**A survey of interlayer binding energy, minimum direct gap, mean nearest-neighbour distance and layer spacing in sheets that contain selenium**

For 8 sheets that contain selenium we collect here the interlayer binding energy, minimum direct gap, mean nearest-neighbour distance and layer spacing, obtained from calculations with LDA in CP2K.

```
crystal,form,binding energy of the two layers (J/m²),minimum direct gap (eV),mean nearest-neighbour distance (Å),layer spacing (Å)
MoTeSe,"parallel, Te over a hollow",0.2589,0.9,2.5836,6.616
Ga2SeS,"turned 180°, Se over Ga",0.1548,1.7,2.3772,7.765
In2SeS,"parallel, S over a hollow",0.1719,1.2,2.5646,8.082
GaInSe2,"parallel, Se over Ga",0.1534,1.1,2.5365,8.098
InSe,"parallel, Se over Se",0.0752,1.3,2.6249,9.054
GaSbSe2S,"turned 180°, Se over Sb",0.2123,0.9,2.6049,9.058
Bi2Se3,"parallel, Se over Bi",0.2028,0.6,2.8750,9.710
BiSbTeSe2,"parallel, Se over Se",0.1177,0.8,2.8805,10.602
```

Of the crystals in the table, Ga2SeS has the largest minimum direct gap, at 1.7 eV, and Bi2Se3 the smallest, at 0.6 eV. Crystals with a larger minimum direct gap mostly show a smaller mean nearest-neighbour distance, even if a few do not follow this pattern. The tendency breaks down for InSe and MoTeSe: InSe has the larger minimum direct gap of the two (1.3 eV against 0.9 eV), yet its mean nearest-neighbour distance (2.6249 Å) is larger than that of MoTeSe (2.5836 Å).